# Band gaps across crystals that contain silicon

Computed with PBE0 (VASP): band gaps for 11 crystals that contain silicon. The crystal structures used here were relaxed with PBEsol first. Mean atomic mass comes straight from the formula, not from the calculations.

| crystal | structure | mean atomic mass (u) | band gap (eV) |
|---|---|---|---|
| ZrHfPdPtSi2 | Pmc2_1 | 104.56 | 0.0 |
| SiSn | Imm2 | 73.40 | 1.1 |
| SiPbC2 | P3m1 | 64.83 | 1.8 |
| SiGe4 | Imma | 63.72 | 1.5 |
| HfSiO4 | F-43m | 45.10 | 7.1 |
| Si5Sn | I-4m2 | 43.19 | 1.5 |
| SiGeSn2O8 | Cmm2 | 38.84 | 4.1 |
| Si11Ge3 | R3m | 37.63 | 1.6 |
| ZrSi3O8 | C2/m | 25.29 | 5.7 |
| TiSi3O8 | R-3m | 21.68 | 5.5 |
| Mg4TiSiO8 | F-43m | 21.51 | 7.3 |

A higher mean atomic mass usually goes with a smaller band gap. An exception: HfSiO4 has a higher mean atomic mass than Si11Ge3 (45.10 u, 37.63 u), and still its band gap is larger (7.1 eV, 1.6 eV). The largest band gap belongs to Mg4TiSiO8 (7.3 eV) and the smallest to ZrHfPdPtSi2 (0.0 eV).